Calculated quantities: distance to the site's neighbours, change in volume per atom and maximum atomic spin moment. Set: 6 point defects in crystals that contain selenium. Method: LDA. Program: SIESTA.

<table>
<tr><th>crystal</th><th>crystal structure</th><th>defect</th><th>mean distance to neighbours (Å)</th><th>change in volume (%)</th><th>max. spin moment of an atom (μB)</th></tr>
<tr><td>InSe</td><td>R3m</td><td>25% Au</td><td>2.5414</td><td>5.87</td><td>0.025</td></tr>
<tr><td>Mg3ZnCd2Se6</td><td>Cm</td><td>5.56% P</td><td>2.4695</td><td>-0.43</td><td>0.403</td></tr>
<tr><td>Mg4TeSe3</td><td>P-43m</td><td>As-doped, cell of 32 atoms</td><td>2.5939</td><td>0.19</td><td>0.470</td></tr>
<tr><td>MgZnSe2</td><td>P3m1</td><td>5.56% Sb</td><td>2.6823</td><td>1.41</td><td>0.492</td></tr>
<tr><td>Mg3SeS2</td><td>P3m1</td><td>As-doped, cell of 24 atoms</td><td>2.5873</td><td>1.70</td><td>0.593</td></tr>
<tr><td>NaInSe2</td><td>R-3m</td><td>14.3% Ti</td><td>2.6126</td><td>-1.41</td><td>0.660</td></tr>
</table>

The largest maximum atomic spin moment in the table belongs to NaInSe2 with 14.3% Ti (0.660 μB), the smallest to InSe with 25% Au (0.025 μB). In general, where the maximum atomic spin moment is larger, the distance to the site's neighbours is larger too. Mg3ZnCd2Se6 with 5.56% P and InSe with 25% Au deviate from this tendency. Mg3ZnCd2Se6 with 5.56% P has the larger maximum atomic spin moment of the two (0.403 μB against 0.025 μB), yet its distance to the site's neighbours is smaller than that of InSe with 25% Au (2.4695 Å against 2.5414 Å).